# Table of lattice parameters a for crystals of space group P3m1

This table reports calculated lattice parameters a for 11 crystals of space group P3m1. The calculations were made with PBE+SOC in VASP 6.6.1. The mean atomic mass in the table is not a result of the calculations but follows from the chemical formula.

| crystal | mean atomic mass (u) | a (Å) |
|---|---|---|
| MgCdTeS | 74.09 | 4.39 |
| SiGe4Sn3 | 84.34 | 4.27 |
| Si2GeSn | 61.88 | 4.12 |
| Si3Sn | 50.74 | 4.06 |
| InBPN | 42.65 | 3.37 |
| Ga2InN3 | 49.38 | 3.33 |
| GaBPN | 31.38 | 3.21 |
| AlGa2N3 | 34.74 | 3.18 |
| AlBPN | 20.69 | 3.17 |
| WMoSiGe | 95.13 | 3.16 |
| WMoSiC | 79.97 | 2.99 |

Of the crystals in the table, MgCdTeS has the largest lattice parameter a (4.39 Å) and WMoSiC the smallest (2.99 Å). No clear trend links the mean atomic masses in the table to the lattice parameters a. The 3 crystals that contain tin have a mean lattice parameter a of 4.15 Å, and the others one of 3.35 Å. Such calculations cannot establish that all of these crystals can be made. Some of them have only been described on paper.